## Crystals of three elements and their computed band gaps

We calculated band gaps for 18 crystals of three elements. The method was PW91, and the program was VASP 6.6.1. These calculations start from structures already relaxed with PBEsol. No calculation was needed for the mean atomic mass. The formula gives it.

```
crystal            band gap (eV)  mean atomic mass (u)
AlAgO2 (P6_3/mmc)           1.61                    42
Hf3MoN4 (Cmmm)              0.00                    86
Ca2SnO4 (Pbam)              2.99                    38
AlIn2P3 (Imm2)              1.38                    58
ZrTiO4 (P2_1)               2.57                    34
SnSiO4 (P2)                 2.25                    35
Ba4ZrO6 (R-3c)              3.26                    67
FeCuSe2 (P-42m)             0.00                    69
AlIn3N4 (C2/m)              0.76                    53
VCoSi (Pnma)                0.00                    46
AlIn5Pd3 (P3m1)             0.00                   102
Au8SO3 (P-42m)              0.46                   138
CaSO4 (Pmn2_1)              6.03                    23
MnNi6Pt (Fm-3m)             0.00                    75
Si3PbC4 (P-43m)             2.10                    42
HfTiC2 (P4/mmm)             0.00                    63
La6MgAl (P4/mmm)            0.00                   111
CuAg2Sn (Pmn2_1)            0.00                    99
```

As a tendency, a larger band gap goes with a lower mean atomic mass. One exception involves Ba4ZrO6 and AlAgO2. Of the two, Ba4ZrO6 has the larger band gap, 3.26 eV to 1.61 eV. Its mean atomic mass, at 67 u, is higher than the 42 u of AlAgO2. For the 7 crystals that contain oxygen, the mean band gap is 2.74 eV. For the rest it is 0.39 eV. The band gaps here come from PW91. They are usually smaller than measured values.